This table holds calculated values of the volume per atom, density and minimum direct gap for 11 crystals that contain cadmium. All calculations used PBEsol and were run in VASP.

| crystal | structure | volume per atom (Å³) | density (g/cm³) | minimum direct gap (eV) |
|---|---|---|---|---|
| Cd4TeSe2S | P-42m | 28.736 | 5.542 | 0.43 |
| Cd3Te2Se | Cm | 32.107 | 5.787 | 0.47 |
| Cd3HgS4 | Pm | 24.990 | 5.532 | 0.61 |
| CdTe | R3m | 34.232 | 5.821 | 0.67 |
| ZnCd3Te4 | P-4m2 | 32.571 | 5.819 | 0.72 |
| AlCd2AgTe4 | I-42m | 32.039 | 5.637 | 0.86 |
| Zn2CdTe3 | I-4m2 | 29.950 | 5.784 | 0.94 |
| MgCdTe2 | R3m | 33.798 | 4.814 | 1.28 |
| Mg3CdTe4 | Amm2 | 35.198 | 4.103 | 1.71 |
| Li2CdSnS4 | I-42m | 22.228 | 3.485 | 1.86 |
| Cs2MgCdBr6 | P-3m1 | 32.835 | 4.460 | 3.24 |

As a rule, the density tends to be lower where the minimum direct gap is larger. Against the tendency, the density of ZnCd3Te4 is higher than that of Cd4TeSe2S (5.819 g/cm³ against 5.542 g/cm³), even though ZnCd3Te4 has the larger minimum direct gap (0.72 eV against 0.43 eV).

Zn2CdTe3 and Cd3HgS4 are another exception. Zn2CdTe3 has the larger minimum direct gap (0.94 eV against 0.61 eV), yet its density is higher than that of Cd3HgS4 (5.784 g/cm³ against 5.532 g/cm³). CdTe has the highest density in the table, 5.821 g/cm³, and Li2CdSnS4 the lowest, 3.485 g/cm³.